Here we collect 10 germanium vacancies. For each, the maximum shift of a host atom and defect formation energy were calculated with PBE, using Quantum ESPRESSO.

| crystal | crystal structure | defect | max. shift of a host atom (Å) | defect formation energy (eV) |
|---|---|---|---|---|
| Si2Ge3SnN8 | Pm | Ge vacancy (site 2 of 3), cell of 27 atoms | 0.212 | 8.767 |
| LaAuGe | P6_3mc | Ge vacancy, cell of 23 atoms | 0.082 | 2.006 |
| SiGe | Pmma | Ge vacancy, cell of 31 atoms | 0.441 | 3.040 |
| Si4GeC3 | P-43m | Ge vacancy, cell of 31 atoms | 0.117 | 1.070 |
| RuGe | P2_13 | Ge vacancy, cell of 31 atoms | 0.138 | 2.406 |
| Si3GeO8 | P2/m | Ge vacancy, cell of 47 atoms | 0.160 | 10.124 |
| Si4Ge3C | P-43m | Ge vacancy, cell of 31 atoms | 0.467 | 1.837 |
| SiGeO4 | Cmmm | Ge vacancy, +1.6% biaxial strain in the (001) plane, cell of 23 atoms | 0.142 | 10.021 |
| GeO2 | Pa-3 | Ge vacancy, cell of 23 atoms | 0.170 | 5.014 |
| SiGe5N8 | Pm | Ge vacancy (site 2 of 5), cell of 27 atoms | 0.223 | 8.691 |

The maximum shift of a host atom ranges from 0.082 Å for the Ge vacancy in LaAuGe up to 0.467 Å for the Ge vacancy in Si4Ge3C. For this set of crystals, the maximum shift of a host atom and the defect formation energy vary without any clear link between them. For the 7 crystals that contain silicon, the mean maximum shift of a host atom comes to 0.252 Å. The remaining crystals average 0.130 Å.

Here the defects carry no charge, and any atom added or removed is exchanged with its pure element.